## Crystals of space group R-3m and their calculated band gaps

Listed below are the band gaps of 8 crystals of space group R-3m. The values were calculated with VASP at the PBE level. The values of the mean atomic mass are derived from the composition alone and are not results of the calculations.

| crystal | band gap (eV) | mean atomic mass (u) |
|---|---|---|
| Be2H3 | 0.0 | 4 |
| Mg5Se | 0.0 | 33 |
| AlC2 | 0.0 | 17 |
| BeSe2 | 0.0 | 56 |
| Ti2Te2S | 0.1 | 77 |
| HfSn3S8 | 0.7 | 66 |
| WSe2 | 1.5 | 114 |
| KLiI2 | 3.9 | 75 |

In most cases, the mean atomic mass is higher where the band gap is larger. An exception is provided by HfSn3S8 and Ti2Te2S: HfSn3S8 has the larger band gap (0.7 eV against 0.1 eV), yet its mean atomic mass is lower (66 u against 77 u).